**Results for crystals that contain fluorine: volume per atom, density and maximum zone-centre phonon frequency without LO shift**

The table below lists the volume per atom, density and maximum zone-centre phonon frequency without LO shift of 11 crystals that contain fluorine, calculated with PET-OMAD-S in UPET 0.3.1. The mean atomic mass was not a result of the calculations. It follows from the formula.

```
crystal	structure	mean atomic mass (u)	volume per atom (Å³)	density (g/cm³)	max. phonon at Γ, no LO shift (cm⁻¹)
SrBrF	P4/nmm	62.2	21.226	4.9	281.60
Cs2NaInF6	Fm-3m	51.8	17.507	4.9	468.52
SrClF	half-Heusler	47.4	22.307	3.5	228.54
ZrMoO4F2	Pmmm	36.1	15.707	3.8	897.41
TlF	rock salt	111.7	21.024	8.8	61.35
CsCaF3	cubic perovskite	46.0	18.108	4.2	360.72
Cs2NaYF6	Fm-3m	49.2	18.294	4.5	466.39
ZnF2	P4_2/mnm	34.5	11.625	4.9	501.58
NaTl2RhF6	Fm-3m	64.9	15.260	7.1	533.60
AgHF2	R-3m	36.7	13.807	4.4	1628.69
MgCdF4	Cmmm	35.5	13.144	4.5	479.71
```

There was a general trend in the table for the volume per atom to be smaller when the maximum zone-centre phonon frequency without LO shift was higher. An exception to this was found in ZrMoO4F2 compared with MgCdF4: 897.41 cm⁻¹ against 479.71 cm⁻¹ for the maximum zone-centre phonon frequency without LO shift, which is higher for ZrMoO4F2, but 15.707 Å³ against 13.144 Å³ for the volume per atom, which is larger for ZrMoO4F2. The volume per atom was largest for SrClF (22.307 Å³) and smallest for ZnF2 (11.625 Å³).